Computed defect formation energy, gap between filled and empty levels, outward shift of the neighbours and maximum shift of a host atom of point defects in crystals that contain germanium

Each row is one of 9 point defects in crystals that contain germanium. The columns hold the defect formation energy, gap between filled and empty levels, outward shift of the neighbours and maximum shift of a host atom. We calculated them in VASP with rev-vdW-DF2.

\begin{tabular}{lrrrrrr}
\hline
crystal & crystal structure & defect & defect formation energy (eV) & gap between filled and empty levels (eV) & mean outward shift of neighbours (Å) & max. shift of a host atom (Å) \\
\hline
GeSb2Te3Se & R3m & Sb vacancy (site 1 of 2), cell of 27 atoms & 1.49 & 0.000 & -0.029 & 0.205 \\
GeSb2Te2Se2 & R3m & Ge-on-Sb antisite (next to 3 Sb and 3 Te), cell of 28 atoms & 0.12 & 0.000 & -0.105 & 0.276 \\
GeSe & R3m & Se-on-Ge antisite, cell of 32 atoms & 1.89 & 0.000 & 0.211 & 0.211 \\
ScGe2SbTe5 & P3m1 & Sb-on-Sc antisite, cell of 36 atoms & 2.73 & 0.451 & 0.107 & 0.204 \\
GeSb2S4 & R3m & Sb-on-S antisite (site 1 of 4), cell of 28 atoms & 1.21 & 0.000 & 0.062 & 0.106 \\
GeBiSbSe4 & – & Se-on-Ge antisite, sheet, cell of 28 atoms & 1.02 & 0.093 & 0.271 & 0.283 \\
GeBiSbS4 & R3m & Ge vacancy, cell of 27 atoms & 1.06 & 0.252 & -0.081 & 0.906 \\
GeBi2Sb2Te7 & P-3m1 & Bi-on-Sb antisite, cell of 36 atoms & -0.24 & 0.266 & 0.049 & 0.072 \\
GeSb2Se4 & – & Se-on-Ge antisite, sheet, cell of 28 atoms & 1.08 & 0.083 & 0.290 & 0.300 \\
\hline
\end{tabular}

Sort the crystals by the outward shift of the neighbours, and the gap between filled and empty levels shows no clear pattern. Among the crystals that contain selenium, 5 in all, the mean gap between filled and empty levels is 0.035 eV. Among the others it is 0.242 eV. A note on the defects: they carry no charge, and their energies assume atoms are exchanged with the pure elements.